## A look at outward shift of the neighbours and defect formation energy in arsenic vacancies

Here are 17 arsenic vacancies, each with its outward shift of the neighbours and defect formation energy. The numbers come from calculations with PBEsol, run in GPAW 26.7.0.

| crystal | crystal structure | defect | mean outward shift of neighbours (Å) | defect formation energy (eV) |
|---|---|---|---|---|
| Li6SbAs | R-3m | As vacancy, cell of 31 atoms | 0.00 | 3.65 |
| GaInAs2 | P3m1 | As vacancy (next to 1 Ga and 3 In), cell of 35 atoms | -0.24 | 1.72 |
| Al5InAs6 | Cm | As vacancy (site 2 of 6), cell of 23 atoms | -0.09 | 2.53 |
| TaNbAsP | Imm2 | As vacancy, cell of 35 atoms | -0.02 | 4.08 |
| AlGa2As3 | P3m1 | As vacancy (next to 4 Ga), cell of 23 atoms | -0.20 | 2.99 |
| Ge3As4 | P31c | As vacancy (site 3 of 4), cell of 27 atoms | -0.22 | 1.05 |
| Ga3Sb2As | Imm2 | As vacancy, cell of 29 atoms | -0.25 | 2.82 |
| AlGaInAs3 | Imm2 | As vacancy (next to 2 Al and 2 In), cell of 29 atoms | -0.28 | 2.89 |
| AlAs | Pa-3 | As vacancy, cell of 31 atoms | -0.26 | 2.24 |
| GaAlAs2 | P3m1 | As vacancy (site 4 of 6), cell of 47 atoms | -0.23 | 3.54 |
| Al2Ga3In2As7 | Cm | As vacancy (next to 3 Al and 1 In), cell of 27 atoms | -0.25 | 3.20 |
| Ga2SbAs | R3m | As vacancy, cell of 27 atoms | -0.63 | 2.53 |
| AlGa5Sb2As4 | Cm | As vacancy (site 2 of 4), cell of 23 atoms | -0.21 | 2.37 |
| AlGa5As6 | P3m1 | As vacancy (site 3 of 6), cell of 47 atoms | -0.22 | 2.87 |
| YAs | rock salt | As vacancy, cell of 31 atoms | 0.05 | 0.09 |
| Ga5BAs6 | P3m1 | As vacancy (site 4 of 6), cell of 47 atoms | 0.87 | 1.55 |
| GaAs | wurtzite | As vacancy, cell of 35 atoms | -0.20 | 3.06 |

The As vacancy in Ga5BAs6 has the largest outward shift of the neighbours in the table. The smallest belongs to the As vacancy in Ga2SbAs. For this set of crystals, the defect formation energy does not track the outward shift of the neighbours. The defects carry no charge. Their energies refer to atoms exchanged with the pure elements.